# Volume per atom and formation energy for a set of crystals that contain niobium

Calculations with LDA in Quantum ESPRESSO have given us the volume per atom and formation energy of 16 crystals that contain niobium, which are set out in the table below. The mean atomic mass in the table is not a result of the calculations but follows directly from the formula.

```
crystal            volume per atom (Å³)  mean atomic mass (u)  formation energy (eV/atom)
NbWMo (Fmm2)                       15.8                 124.2                     -0.0731
ScNbTe4 (P-6m2)                    26.5                 108.0                     -0.5932
Nb6SiPb (Pm-3)                     17.2                  99.1                     -0.1459
NbMo5 (Cmmm)                       15.4                  95.4                     -0.0651
NbAs (rock salt)                   17.4                  83.9                     -0.2925
Nb3Al (Fm-3m)                      16.7                  76.4                     -0.0647
ZrNbC (R3m)                        14.9                  65.4                     -0.5598
NbNiRuSi2 (I-4m2)                  13.4                  61.8                     -0.5376
HfNb5N6 (R32)                      10.4                  60.6                     -1.6597
TaNb2VN4 (Pmm2)                     9.9                  59.2                     -1.5498
NbN (rock salt)                    10.3                  53.5                     -1.4190
NbMoO4 (P-42_1m)                   11.0                  42.1                     -2.6172
Ti3NbC4 (P-43m)                    12.8                  35.6                     -0.1091
Ti5NbN6 (P-3m1)                     9.3                  34.7                     -2.0913
NaNbO3 (R3c)                       11.6                  32.8                     -2.8369
LiNbFeO4 (Imma)                    10.7                  31.4                     -2.3070
```

- The volume per atom ranges from 9.3 Å³ for Ti5NbN6 up to 26.5 Å³ for ScNbTe4.
- The table suggests that a larger volume per atom goes, more often than not, with a higher mean atomic mass.
- Against this trend, NaNbO3 combines a larger volume per atom than TaNb2VN4 (11.6 Å³ versus 9.9 Å³) with a mean atomic mass that is lower (32.8 u versus 59.2 u).
- The mean volume per atom of the 4 crystals that contain nitrogen is 10.0 Å³. The crystals that remain have a mean volume per atom of 15.3 Å³.